### Crystals that contain nitrogen and their volume per atom, product of resistivity and mean free path, density and formation energy

The table lists the volume per atom, product of resistivity and mean free path, density and formation energy of 21 crystals that contain nitrogen, as calculated with r2SCAN in the unnamed code.

\begin{tabular}{lrrrr}
\hline
crystal & volume per atom (Å³) & resistivity × mean free path (×10⁻¹⁶ Ω m²) & density (g/cm³) & formation energy (eV/atom) \\
\hline
HfTaCN (P4/mmm) & 11.364 & 7.382 & 14.08 & -1.27 \\
Ta2RuCN2 (Pm) & 11.468 & 16.435 & 12.14 & -0.35 \\
ZrWN (P3m1) & 13.946 & 13.099 & 11.47 & -0.69 \\
Hf2TiN3 (P-3m1) & 10.944 & 7.938 & 11.30 & -1.89 \\
ZrTiW2N2 (Amm2) & 13.156 & 11.312 & 11.25 & -0.72 \\
Hf2TiCN2 (P-3m1) & 11.224 & 9.815 & 10.97 & -1.65 \\
TaMo2CN2 (P3m1) & 10.439 & 13.862 & 10.95 & -0.61 \\
ZrHf2N (Cmmm) & 17.647 & 18.123 & 10.87 & -1.05 \\
ZrHf2C2N (P-3m1) & 12.419 & 16.443 & 10.84 & -1.43 \\
Zr2WN3 (P-3m1) & 11.322 & 7.157 & 9.98 & -1.24 \\
HfTiSnN3 (I4mm) & 11.706 & 10.020 & 9.15 & -0.90 \\
ZrHfTiN3 (Imm2) & 11.141 & 7.467 & 8.93 & -1.89 \\
HfTi2N (Cmmm) & 14.824 & 17.867 & 8.07 & -1.13 \\
ZrTiNbN3 (Imm2) & 10.797 & 7.678 & 7.02 & -1.65 \\
Zr2CN (P-3m1) & 12.583 & 14.588 & 6.88 & -1.37 \\
ZrTiN2 (P4/mmm) & 10.920 & 6.412 & 6.35 & -1.87 \\
In3PN2 (P3m1) & 18.628 & 79.374 & 5.99 & -0.02 \\
Ga2SbAsN2 (P3m1) & 17.223 & 36.940 & 5.85 & 0.21 \\
ZrTi2VN2 (Amm2) & 12.737 & 15.407 & 5.78 & -1.26 \\
Sc3AgN (Pm-3m) & 17.274 & 10.286 & 4.94 & -1.01 \\
Y3MgN (Pm-3m) & 23.237 & 38.312 & 4.36 & -0.85 \\
\hline
\end{tabular}

The largest product of resistivity and mean free path in the table is found for In3PN2 (79.374 ×10⁻¹⁶ Ω m²), the smallest for ZrTiN2 (6.412 ×10⁻¹⁶ Ω m²). As a rule, crystals whose product of resistivity and mean free path is larger also have a larger volume per atom. An exception is formed by TaMo2CN2 and HfTaCN: TaMo2CN2 has the larger product of resistivity and mean free path (13.862 ×10⁻¹⁶ Ω m² against 7.382 ×10⁻¹⁶ Ω m²), yet its volume per atom is smaller (10.439 Å³ against 11.364 Å³). A further exception is formed by ZrHf2C2N and Sc3AgN: ZrHf2C2N has the larger product of resistivity and mean free path of the two (16.443 ×10⁻¹⁶ Ω m² against 10.286 ×10⁻¹⁶ Ω m²), yet its volume per atom is smaller than that of Sc3AgN (12.419 Å³ against 17.274 Å³). Whether each of these crystals can actually be made is not established by such calculations. Some of them are known only on paper.